SevenNet calculations at the SevenNet-0 level supplied the density and maximum zone-centre phonon frequency without LO shift of the 7 crystals of space group P3m1 collected here.

```json
[
  {"crystal": "La2LuAlO6", "density (g/cm³)": 6.78, "max. phonon at Γ, no LO shift (cm⁻¹)": 730.4},
  {"crystal": "ZrTiGeO6", "density (g/cm³)": 5.63, "max. phonon at Γ, no LO shift (cm⁻¹)": 600.7},
  {"crystal": "TiMoC", "density (g/cm³)": 6.72, "max. phonon at Γ, no LO shift (cm⁻¹)": 580.4},
  {"crystal": "AlCoNi", "density (g/cm³)": 6.79, "max. phonon at Γ, no LO shift (cm⁻¹)": 390.0},
  {"crystal": "Mg2Zn2SeS3", "density (g/cm³)": 3.26, "max. phonon at Γ, no LO shift (cm⁻¹)": 338.5},
  {"crystal": "Cd2AsBr", "density (g/cm³)": 4.71, "max. phonon at Γ, no LO shift (cm⁻¹)": 197.4},
  {"crystal": "PdPtSbI", "density (g/cm³)": 9.97, "max. phonon at Γ, no LO shift (cm⁻¹)": 146.1}
]
```

Of all the crystals listed, La2LuAlO6 has the highest maximum zone-centre phonon frequency without LO shift (730.4 cm⁻¹) and PdPtSbI the lowest maximum zone-centre phonon frequency without LO shift (146.1 cm⁻¹). Knowing the maximum zone-centre phonon frequency without LO shift of a crystal here says little about its density.

These results say nothing about whether each crystal can be made. Some of them have so far existed only on paper.